# Calculated volume per atom and density for crystals of space group P4/mmm that contain sulfur

Calculated volume per atom and density for 20 crystals of space group P4/mmm that contain sulfur are tabulated here. Method: PBE, program: GPAW. Mean atomic mass comes from the formula alone, not from the calculations.

<table>
<tr><th>crystal</th><th>volume per atom (Å³)</th><th>mean atomic mass (u)</th><th>density (g/cm³)</th></tr>
<tr><td>Sn2Pb2SeS3</td><td>26.77</td><td>103.4</td><td>6.4</td></tr>
<tr><td>Ba2SeS</td><td>35.32</td><td>96.4</td><td>4.5</td></tr>
<tr><td>BaPbSO2</td><td>20.52</td><td>81.7</td><td>6.6</td></tr>
<tr><td>Zn4Sb2S</td><td>23.25</td><td>76.7</td><td>5.5</td></tr>
<tr><td>Hf2SeSCl4</td><td>31.84</td><td>76.2</td><td>4.0</td></tr>
<tr><td>Sr2SeS</td><td>29.59</td><td>71.6</td><td>4.0</td></tr>
<tr><td>Sn2SN</td><td>19.68</td><td>70.9</td><td>6.0</td></tr>
<tr><td>LiBiS2</td><td>21.86</td><td>70.0</td><td>5.3</td></tr>
<tr><td>NaInS</td><td>27.84</td><td>56.6</td><td>3.4</td></tr>
<tr><td>Ca2CdSnS4</td><td>23.09</td><td>54.9</td><td>4.0</td></tr>
<tr><td>BaGeSO2</td><td>16.39</td><td>54.8</td><td>5.6</td></tr>
<tr><td>LaVSO2</td><td>14.96</td><td>50.8</td><td>5.6</td></tr>
<tr><td>Ca2ZnCdS4</td><td>21.28</td><td>48.3</td><td>3.8</td></tr>
<tr><td>SrCaS2</td><td>25.73</td><td>48.0</td><td>3.1</td></tr>
<tr><td>SrCaCu2S4</td><td>21.28</td><td>47.9</td><td>3.7</td></tr>
<tr><td>Ca2SeS</td><td>24.98</td><td>47.8</td><td>3.2</td></tr>
<tr><td>K4SeS</td><td>36.34</td><td>44.6</td><td>2.0</td></tr>
<tr><td>SrFeS2N</td><td>17.14</td><td>44.3</td><td>4.3</td></tr>
<tr><td>Mg2SeS</td><td>19.38</td><td>39.9</td><td>3.4</td></tr>
<tr><td>Li2Mg3As2S</td><td>18.18</td><td>33.6</td><td>3.1</td></tr>
</table>

Crystals with a higher mean atomic mass mostly have a higher density. The comparison between Hf2SeSCl4 and LaVSO2 breaks the pattern. The mean atomic mass is 76.2 u for Hf2SeSCl4 and 50.8 u for LaVSO2, but the density of Hf2SeSCl4, 4.0 g/cm³, is lower than the 5.6 g/cm³ found for LaVSO2. Although the atoms of Hf2SeSCl4 are heavier than those of LaVSO2, each takes up 31.84 Å³ against 14.96 Å³. Since density is mean atomic mass divided by volume per atom, that is the full reason Hf2SeSCl4 is less dense. A further exception: NaInS has the higher mean atomic mass (56.6 u against 44.3 u), yet its density is lower than that of SrFeS2N (3.4 g/cm³ against 4.3 g/cm³). Volume per atom: 27.84 Å³ for NaInS, 17.14 Å³ for SrFeS2N. This alone explains why NaInS is the less dense crystal even with heavier atoms, since density is mean atomic mass over volume per atom. Of all entries, BaPbSO2 has the highest density at 6.6 g/cm³, while K4SeS has the lowest at 2.0 g/cm³. The mean density is 5.9 g/cm³ among the 3 crystals that contain oxygen and 4.1 g/cm³ among the rest.